# Results for crystals of space group P2/m: density of states near the Fermi level, degree of spin polarisation near the Fermi level and maximum atomic spin moment

We calculated the density of states near the Fermi level, degree of spin polarisation near the Fermi level and maximum atomic spin moment of 8 crystals of space group P2/m with PBE, running VASP, and the values are set out in the table below.

```
crystal     DOS within 0.2 eV of the Fermi level (states/eV per atom)  degree of spin polarisation (%)  max. spin moment of an atom (μB)
Li2VGaO4                                                         0.33                              100                             1.800
LiCo2O4                                                          0.56                               88                             0.475
Co3Ni4Ag                                                         1.32                               76                             1.770
Fe7Co                                                            0.79                               29                             2.457
Mn3FeSb4                                                         0.81                               28                             3.210
Co4NiPtRu2                                                       1.49                               22                             1.743
IrMoTe2Se2                                                       0.36                               11                             0.893
FeMo3N4                                                          0.59                                2                             2.599
```

The maximum atomic spin moment and the degree of spin polarisation near the Fermi level did not show any clear connection here.